Here are 13 crystals of two elements, each with its volume per atom and density as calculated by PET-MAD-S 1.6. The calculations were run in UPET.

```
crystal            volume per atom (Å³)  density (g/cm³)
V2N (R-3m)                       10.298              6.2
LaB4 (P4/mbm)                    11.241              5.4
Cu4Pd (P4_2/m)                   12.248              9.8
Cr2Al (I4/mmm)                   12.360              5.9
RhRu2 (C2/c)                     13.579             12.4
Pd2Si (P6_3/mmc)                 14.070              9.5
AgW3 (Cu3Au type)                15.708             17.4
CaF2 (Pnnm)                      15.914              2.7
W3Mo (Cu3Au type)                16.085             16.7
CdAu (CsCl type)                 18.833             13.6
Zr2Ir (I4/mcm)                   20.341             10.2
Nb3Se4 (P6_3/m)                  22.109              6.4
GeSn (R3m)                       29.246              5.4
```

In this table, the density and the volume per atom show no clear relation to each other. The density of a crystal is the mean atomic mass divided by the volume per atom. With the mass in u and the volume in Å³, multiplying the result by 1.6605 gives the density in g/cm³. The largest volume per atom belongs to GeSn (29.246 Å³), while V2N has the smallest (10.298 Å³).